So far, 19 point defects in crystals that contain silver have been calculated with PBE in GPAW, and their substitution energy and density of states near the Fermi level are listed in the table.

```
crystal      crystal structure                      defect  substitution energy (eV)  DOS within 0.4 eV of the Fermi level (states/eV per atom)
AlAgRhRu                 F-43m  Fe-doped, cell of 32 atoms                    −0.294                                                        1.1
KAgMo2C2                 P-6m2  Pt-doped, cell of 24 atoms                    −0.721                                                        0.7
Ni2AgSn                Heusler  Li-doped, cell of 32 atoms                    −0.746                                                        0.6
InAgAu3                   P3m1  Cd-doped, cell of 30 atoms                     0.165                                                        0.4
Al3Ag                     C2/m  Pb-doped, cell of 36 atoms                     1.100                                                        0.4
Ga4FeAgSe8                  C2  As-doped, cell of 28 atoms                     0.985                                                        0.3
InAg                   WC type  Au-doped, cell of 36 atoms                    −0.247                                                        0.3
Ag                         fcc  Li-doped, cell of 27 atoms                    −0.640                                                        0.3
SrAg2Si2                I4/mmm  As-doped, cell of 25 atoms                    −0.619                                                        0.3
AlAg6Sn                   Pmm2  Cd-doped, cell of 32 atoms                     0.090                                                        0.3
LiAg2                    P-3m1  Cu-doped, cell of 27 atoms                     0.442                                                        0.3
AgSnSe2                   R-3m  Sb-doped, cell of 28 atoms                     0.413                                                        0.3
Li3Ag3Sn2                 Pmm2  Sb-doped, cell of 32 atoms                    −0.181                                                        0.3
CuAgAs2Te2              Pmn2_1   P-doped, cell of 24 atoms                     0.371                                                        0.3
LiAg2Sn                Heusler  Pt-doped, cell of 32 atoms                    −0.722                                                        0.3
Li2AgSn                  F-43m  Mg-doped, cell of 32 atoms                     0.079                                                        0.3
MgAlAg2                Heusler  Au-doped, cell of 32 atoms                    −0.697                                                        0.2
Ta2Ag2Te3S3               Amm2  Cd-doped, cell of 30 atoms                    −0.038                                                        0.2
Mg2CuAgAs2               P-4m2  Ge-doped, cell of 24 atoms                     0.565                                                        0.2
```

Ranked by substitution energy, Pb-doped Al3Ag stands at the top with 1.100 eV and Li-doped Ni2AgSn at the bottom with −0.746 eV. No clear connection between density of states near the Fermi level and substitution energy appears in these results.

Here the defects carry no charge, and the energies assume exchange of atoms with the pure elements.